**Table of density and lattice parameter a for crystals of space group R-3m that contain carbon**

The table below lists density and lattice parameter a for 8 crystals of space group R-3m that contain carbon, calculated with LDA in ABINIT. With LDA, calculated volumes tend to be slightly smaller than measured ones. The densities are therefore slightly too high.

```
crystal  density (g/cm³)  a (Å)
C                   2.21  2.449
SiC                 3.12  3.057
TiTaC2             10.27  3.072
TaNbC2             11.47  3.123
ZrTaC2             10.67  3.187
Zr2CO               7.24  3.238
Zr2CN               7.17  3.245
Zr2PC               6.25  3.426
```

Density and lattice parameter a do not appear to be connected in any clear way here. The lattice parameter a is largest for Zr2PC, with 3.426 Å, and smallest for C, with 2.449 Å.